We report the substitution energy and change in volume per atom of 6 rhenium-doped crystals. The values were obtained from rVV10 calculations in the unnamed plane-wave code.

```
crystal     crystal structure                                                                defect  substitution energy (eV)  change in volume (%)
WMo3Te4S4                P3m1                                            Re-doped, cell of 36 atoms                      1.46                  -0.1
In2Te3                   R-3m                                            Re-doped, cell of 35 atoms                      1.48                  -0.2
Hf3TaTeSe7               P3m1                                            Re-doped, cell of 48 atoms                      1.21                  -0.3
WMoTe2S2                P-6m2  Re-doped, −1.6% biaxial strain in the (0001) plane, cell of 24 atoms                      1.67                  -0.3
InSe                      R3m                                            Re-doped, cell of 28 atoms                      3.73                  -1.0
HfS2                CdI2 type                                            Re-doped, cell of 27 atoms                      4.69                  -1.6
```

Across the table, the substitution energy spans from 1.21 eV for Re-doped Hf3TaTeSe7 up to 4.69 eV for Re-doped HfS2. In most cases, the crystals with the higher substitution energy have the smaller change in volume per atom. Re-doped In2Te3 and Re-doped Hf3TaTeSe7 run against this tendency. Re-doped In2Te3 has the higher substitution energy of the two (1.48 eV against 1.21 eV), yet its change in volume per atom is larger (-0.2 % against -0.3 %).